# Calculated shear modulus and longitudinal speed of sound of crystals that contain cadmium

Calculations with SevenNet-l3i5+D3(BJ) in SevenNet gave the shear modulus and longitudinal speed of sound of 9 crystals that contain cadmium, which are listed here.

| crystal | shear modulus (GPa) | longitudinal speed of sound (km/s) |
|---|---|---|
| Mg3Cd3Se2S4 (Cm) | 35 | 5.0 |
| Cd3Bi2S2Cl8 (C2/m) | 10 | 3.1 |
| HfCd4SiO8 (P2/m) | 49 | 5.4 |
| CdPdO3 (Cc) | 17 | 4.2 |
| ZnCdSe2 (P-4m2) | 15 | 3.7 |
| Cs2CdSeSO6 (R3m) | 16 | 3.5 |
| CdGeO3 (R-3c) | 64 | 6.2 |
| Mg2CdO3 (P2_1/m) | 77 | 6.8 |
| Mg4CdO5 (Immm) | 89 | 7.6 |

Of the crystals listed, Mg4CdO5 has the highest longitudinal speed of sound (7.6 km/s) and Cd3Bi2S2Cl8 the lowest longitudinal speed of sound (3.1 km/s). As a rule, though with exceptions, the crystals with a higher longitudinal speed of sound also have a higher shear modulus. ZnCdSe2 and Cs2CdSeSO6 run against this tendency: ZnCdSe2 has the higher longitudinal speed of sound (3.7 km/s against 3.5 km/s), yet its shear modulus is lower (15 GPa against 16 GPa). The 3 crystals that contain magnesium have a mean longitudinal speed of sound of 6.5 km/s, the others one of 4.4 km/s.